The workflow computed band gaps for 7 crystals that contain potassium. It used PBE0@PBE as the method and GPAW as the program. The results are collected in the following table. Structure relaxation was done in a separate step with LDA. The chemical formula alone gives the mean atomic mass. It is listed for reference, not as a calculated result.

```
crystal            mean atomic mass (u)  band gap (eV)
K2WPbF12 (Cmmm)                    43.6            5.4
K2PtSeS (Pmmm)                     76.9            2.8
K2HfWF12 (Cmmm)                    41.8            5.4
K4IBrCl2 (P2/c)                    54.3            6.1
RbKIBr (R3m)                       82.8            5.8
K3TaSb2O9 (P-3m1)                  45.7            4.1
K2WGeF12 (Cmmm)                    35.2            5.0
```

The largest band gap in the table is that of K4IBrCl2, 6.1 eV. The smallest is that of K2PtSeS, 2.8 eV. In this table, the band gap and the mean atomic mass show no clear relation.